Results for single layers that contain sulfur: band gap, work function and energy above the bulk

Using the unnamed code with PBE+D3(BJ), we computed the band gap, work function and energy above the bulk of 9 single layers that contain sulfur. The table gives the values.

| crystal | band gap (eV) | work function (eV) | energy above the bulk (J/m²) |
|---|---|---|---|
| VMoS4 | 0.0 | 5.93 | 0.58 |
| ZrHf2Nb2S10 | 0.0 | 5.71 | 0.48 |
| NbMoS4 | 0.0 | 6.00 | 0.59 |
| NbWMo2S8 | 0.0 | 5.81 | 0.59 |
| NbWS4 | 0.0 | 5.87 | 0.59 |
| VWS4 | 0.0 | 5.83 | 0.59 |
| ReMo4S10 | 0.0 | 4.27 | 0.56 |
| NbSnSe2S2 | 0.0 | 5.37 | 0.39 |
| GaTlTeS | 0.0 | 4.56 | 0.33 |

The 4 crystals that contain molybdenum had a mean energy above the bulk of 0.58 J/m², the others one of 0.48 J/m². Crystals with a larger work function mostly had a higher energy above the bulk as well, though not in every case.

VMoS4 and NbWMo2S8 went against the tendency. The work function was larger for VMoS4 (5.93 eV) than for NbWMo2S8 (5.81 eV), while the energy above the bulk of VMoS4 (0.58 J/m²) was lower than that of NbWMo2S8 (0.59 J/m²). The trend also failed for NbSnSe2S2 and ReMo4S10. Although NbSnSe2S2 had a larger work function than ReMo4S10 (5.37 eV vs. 4.27 eV), the energy above the bulk of NbSnSe2S2 (0.39 J/m²) was lower than that of ReMo4S10 (0.56 J/m²).